The table lists density, Fermi velocity and mean nearest-neighbour distance for 8 crystals of space group I4/mmm, calculated with r2SCAN in VASP. The mean atomic mass is not a calculated result. It follows from the formula.

| crystal | density (g/cm³) | mean atomic mass (u) | mean Fermi velocity (×10⁵ m/s) | mean nearest-neighbour distance (Å) |
|---|---|---|---|---|
| TiAl3 | 3.42 | 32.2 | 4.99 | 2.702 |
| Zn3Bi | 8.52 | 101.3 | 13.73 | 3.028 |
| LaSi2 | 4.13 | 65.0 | 7.73 | 2.467 |
| RbO2 | 3.39 | 39.2 | 1.02 | 1.817 |
| NbW2 | 15.41 | 153.5 | 8.39 | 2.760 |
| AlCuPt2 | 14.49 | 120.2 | 10.09 | 2.638 |
| ZnCu2 | 8.77 | 64.2 | 11.48 | 2.500 |
| Pt | 20.88 | 195.1 | 6.73 | 2.716 |

The density and the mean atomic mass tend to rise together, with some exceptions. The comparison between TiAl3 and RbO2 breaks the pattern. The density is 3.42 g/cm³ for TiAl3 and 3.39 g/cm³ for RbO2, but the mean atomic mass of TiAl3, 32.2 u, is lower than the 39.2 u found for RbO2.